**Calculated minimum direct gaps for crystals that contain barium**

We calculate the minimum direct gaps of 18 crystals that contain barium with LDA in Quantum ESPRESSO and collect the values in the table below. All structures were relaxed with PBE before these calculations. The mean atomic mass does not come from the calculations. It follows from the formula.

| crystal | mean atomic mass (u) | minimum direct gap (eV) |
|---|---|---|
| BaSrZr2O6 (Cmmm) | 50.3 | 3.3 |
| BaTiO3 (R3m) | 46.6 | 3.0 |
| BaZrO3 (cubic perovskite) | 55.3 | 3.3 |
| Ba2Hf2N3Cl3 (P-4m2) | 78.0 | 0.2 |
| Ba2ScTaO6 (Amm2) | 59.7 | 1.7 |
| BaSrHfPbO6 (Pmm2) | 70.7 | 1.5 |
| BaCO3 (R3m) | 39.5 | 4.3 |
| Ba2HfTiO6 (Fm-3m) | 59.7 | 2.3 |
| BaSrHfTiO6 (Pmm2) | 54.7 | 2.5 |
| Ba2SnO4 (I4/mmm) | 65.3 | 2.6 |
| BaSrF4 (R-3m) | 50.2 | 6.2 |
| Ba2ZrTiO6 (P4mm) | 51.0 | 1.9 |
| Ba2ZrTiO6 (Pmm2) | 51.0 | 2.7 |
| Ba2TiSnO6 (P4mm) | 53.7 | 2.6 |
| BaSnO3 (cubic perovskite) | 60.8 | 0.8 |
| BaSrZr2O6 (Amm2) | 50.3 | 3.4 |
| Cs2BaSi4 (Ima2) | 73.6 | 1.1 |
| Ba3SrI4O2 (Cm) | 103.9 | 3.1 |

The mean atomic mass and the minimum direct gap largely move in opposite directions. Ba3SrI4O2 and Ba2ZrTiO6 (P4mm) go against this tendency: Ba3SrI4O2 has the higher mean atomic mass (103.9 u against 51.0 u), yet its minimum direct gap is larger (3.1 eV against 1.9 eV). BaZrO3 and Ba2ZrTiO6 (Pmm2) form one more exception. BaZrO3 has the higher mean atomic mass, 55.3 u against 51.0 u, but the minimum direct gap of BaZrO3, at 3.3 eV, is larger than the 2.7 eV we find for Ba2ZrTiO6 (Pmm2). Of all entries, BaSrF4 reaches the largest minimum direct gap (6.2 eV), while Ba2Hf2N3Cl3 stays at the smallest (0.2 eV). The calculations do not establish that all of these crystals can be made. Some of them are purely theoretical.